## Computed band gap, electron affinity and ionisation energy of films with (11-20) faces

The band gap, electron affinity and ionisation energy of 9 films with (11-20) faces were calculated with LAK in VASP and are gathered in the table that follows. The geometries are taken from an earlier relaxation carried out with PBEsol.

```
crystal	crystal structure	film	band gap (eV)	electron affinity (eV)	ionisation energy (eV)
LaYO3(11-20)	P3m1	7.6 Å	3.232	1.2	4.43
Si3Sn(11-20)	P3m1	4.0 Å, H-capped	3.263	2.5	5.73
Pb3SeS2(11-20)	P-3m1	4.2 Å	2.001	2.9	4.92
BaAgBi(11-20)	P6_3/mmc	9.8 Å	0.408	3.1	3.55
CdPbTeSe(11-20)	P3m1	9.2 Å	1.711	3.2	4.95
ZnCdTeSe(11-20)	P3m1	8.5 Å	2.147	3.5	5.65
Ga5Sb2As2P(11-20)	R3m	8.2 Å	1.158	3.9	5.02
YHSe(11-20)	P-6m2	3.8 Å	1.536	4.5	5.99
CdHgS2(11-20)	R3m	8.3 Å	1.645	4.5	6.10
```

The highest ionisation energy in the set belongs to CdHgS2(11-20) (6.10 eV), and the lowest belongs to BaAgBi(11-20) (3.55 eV). As a rule, though with exceptions, a crystal whose electron affinity is larger also has a higher ionisation energy. Compare CdPbTeSe(11-20) with Si3Sn(11-20). The former has the larger electron affinity, 3.2 eV against 2.5 eV, but its ionisation energy is lower, 4.95 eV against 5.73 eV.